Table of ionisation energy and electron affinity for films with (110) faces

The workflow computed ionisation energy and electron affinity for 8 films with (110) faces. It used AM05 as the method and Quantum ESPRESSO as the program. The results are collected in the following table. The structures used here come from a prior relaxation with PBEsol.

| crystal | crystal structure | film | ionisation energy (eV) | electron affinity (eV) |
|---|---|---|---|---|
| ZnO(110) | zinc blende | 9.7 Å | 5.9 | 4.8 |
| In5P3N2(110) | – | 10 Å, N at the surface | 4.7 | 4.5 |
| InAs(110) | zinc blende | 17.2 Å | 4.8 | 4.4 |
| InP(110) | – | 10 Å, P at the surface | 5.1 | 4.1 |
| In5As2P3(110) | – | 10 Å, As at the surface | 4.8 | 3.9 |
| In5Sb2P3(110) | – | 10 Å, Sb at the surface | 4.2 | 3.9 |
| SiGe(110) | zinc blende | 9.8 Å, H-capped | 4.4 | 3.4 |
| BaTe(110) | rock salt | 19.7 Å | 3.9 | 2.6 |

Sorting by electron affinity gives a rough picture of the ionisation energy. Crystals with a larger electron affinity mostly also have a higher ionisation energy. In5P3N2(110) and InP(110) are an example of an exception. Although the electron affinity of In5P3N2(110) is larger, at 4.5 eV against 4.1 eV, its ionisation energy is lower, at 4.7 eV against 5.1 eV. The electron affinity ranges from 2.6 eV for BaTe(110) to 4.8 eV for ZnO(110).